The values in the following table are maximum zone-centre phonon frequency without LO shift, band gap and density for 13 crystals of space group P4/mmm that contain chlorine, all computed with PBEsol in VASP 6.6.1.

```
crystal     max. phonon at Γ, no LO shift (cm⁻¹)  band gap (eV)  density (g/cm³)
CsGeBrCl2                                    101          0.311            3.955
K3BaSe2Cl                                    159          1.059            2.801
NaTlCl2                                      186          2.730            5.226
LiInCl2                                      219          1.508            3.759
Cs2AgAsCl6                                   252          0.000            3.994
K2CdHgCl6                                    255          0.000            3.571
K2LiBiCl6                                    257          1.504            2.830
LiTl2BiCl6                                   258          1.517            4.824
Y2PCl3                                       260          0.000            3.342
Rb2PtCl4                                     332          1.951            3.816
Ag4BN2Cl                                    1453          0.186            6.776
Na4BN2Cl                                    1630          1.141            1.336
Li4BN2Cl                                    1661          2.439            1.237
```

- The maximum zone-centre phonon frequency without LO shift hardly separates K2LiBiCl6 (257 cm⁻¹) from Y2PCl3 (260 cm⁻¹), while the band gap does: 1.504 eV compared with 0.000 eV.
- Sorting by maximum zone-centre phonon frequency without LO shift does not bring the band gaps into any recognisable order.
- The mean band gap is 1.742 eV for the 4 crystals that contain lithium and 0.820 eV for the rest.